Calculated volume per atom, bulk modulus and shear modulus are given for 7 crystals of space group Pmma that contain oxygen. The calculations used MACE-MPA-0 and were run in MACE.

```
crystal,volume per atom (Å³),bulk modulus (GPa),shear modulus (GPa)
SrCaGe2O6,11.16,160.4,116
ZnCdSnO4,13.38,128.3,46
ZnGeSnO4,13.50,131.5,44
ReWO6,14.00,211.2,114
BaCuO2,16.32,83.4,31
CaPbO2,17.13,47.2,24
Ca2SO,18.59,62.4,31
```

In this table the volume per atom is largest for Ca2SO and smallest for SrCaGe2O6, with values of 18.59 Å³ and 11.16 Å³. There is a tendency for the shear modulus to be lower in crystals whose volume per atom is larger, with some exceptions. The tendency does not hold for ReWO6 compared with ZnCdSnO4. With a larger volume per atom (14.00 Å³, against 13.38 Å³ for ZnCdSnO4), ReWO6 has a higher shear modulus, 114 GPa against 46 GPa.